I ran PBE calculations in Quantum ESPRESSO for 9 point defects in crystals that contain zirconium and collected their maximum atomic spin moment, change in volume per atom and distance to the site's neighbours in the table below.

| crystal | crystal structure | defect | max. spin moment of an atom (μB) | change in volume (%) | mean distance to neighbours (Å) |
|---|---|---|---|---|---|
| ZrWC | P3m1 | Mn-doped, cell of 27 atoms | 2.46 | −2.2 | 2.156 |
| SrZrO3 | cubic perovskite | V-doped, cell of 40 atoms | 0.77 | −2.4 | 1.981 |
| BaSrZr2O6 | I-42m | 16.7% N | 0.63 | 1.9 | 2.190 |
| BaZrO3 | cubic perovskite | 8.33% As | 0.35 | 10.6 | 2.627 |
| ZrNi5 | F-43m | Hf-doped, cell of 24 atoms | 0.28 | −0.3 | 2.801 |
| ZrTiO4 | Pmn2_1 | Al-doped, cell of 24 atoms | 0.18 | −1.3 | 1.874 |
| Mg4ZrN4 | P-43m | Cu-doped, cell of 36 atoms | 0.18 | −0.5 | 2.164 |
| ZrHfO4 | P-4m2 | F-doped, cell of 24 atoms | 0.14 | 0.6 | 2.143 |
| ZrO2 | Ccce | La-doped, +1.5% biaxial strain in the (110) plane, cell of 24 atoms | 0.09 | 2.5 | 2.404 |

Sorting by change in volume per atom roughly sorts by distance to the site's neighbours too, since larger changes in volume per atom tend to come with larger distances to the site's neighbours. I note BaSrZr2O6 with 16.7% N against Hf-doped ZrNi5 as an exception: the change in volume per atom is 1.9 % vs. −0.3 %, so the change in volume per atom of BaSrZr2O6 with 16.7% N is larger, while its distance to the site's neighbours, 2.190 Å, is smaller than the 2.801 Å I get for Hf-doped ZrNi5. BaZrO3 with 8.33% As has the largest change in volume per atom in the table, 10.6 %, and V-doped SrZrO3 has the smallest change in volume per atom, −2.4 %.